For 20 films with (110) faces, the minimum direct gap and mean nearest-neighbour distance were calculated with GPAW 26.7.0 at the r2SCAN level. The results are given in the table.

```
crystal,crystal structure,film,minimum direct gap (eV),mean nearest-neighbour distance (Å)
AlN(110),zinc blende,4.7 Å,2.732,1.8190
AlP(110),zinc blende,3.9 Å,2.902,2.2828
CdGeP2(110),I-42d,8.1 Å,1.218,2.3553
CuBr(110),zinc blende,6.1 Å,1.606,2.3810
TlCuSe2(110),I-42d,6.2 Å,0.342,2.4137
Li2S(110),antifluorite,10.1 Å,3.941,2.4247
AlAs(110),zinc blende,6.0 Å,0.848,2.4383
GaAs(110),–,"8 Å, As at the surface",1.682,2.4400
Al7Sb2As5(110),–,"14 Å, Sb at the surface",1.291,2.4620
TiRhAs(110),–,"8 Å, As at the surface",0.148,2.4702
Li2Se(110),antifluorite,8.5 Å,3.682,2.5346
MgSnAs2(110),I-42d,10.8 Å,1.226,2.5833
InAs(110),zinc blende,10.8 Å,0.954,2.6267
HgSe(110),zinc blende,10.9 Å,0.592,2.6365
SnSe(110),rock salt,12.6 Å,0.786,2.7734
NaBr(110),rock salt,4.2 Å,4.653,2.8019
SrS(110),rock salt,8.5 Å,2.737,2.8955
NaI(110),rock salt,4.5 Å,4.187,3.0354
KCl(110),–,"8 Å, K at the surface",5.003,3.2260
CsNa2Bi(110),Heusler,5.7 Å,0.371,3.3019
```

For the crystals listed, the mean nearest-neighbour distance does not follow the minimum direct gap in any evident way. The minimum direct gap of AlN(110), 2.732 eV, is close to that of SrS(110), 2.737 eV. The mean nearest-neighbour distance, however, is 1.8190 Å for AlN(110) and 2.8955 Å for SrS(110). Of all entries, CsNa2Bi(110) has the largest mean nearest-neighbour distance and AlN(110) the smallest, with 3.3019 Å and 1.8190 Å respectively.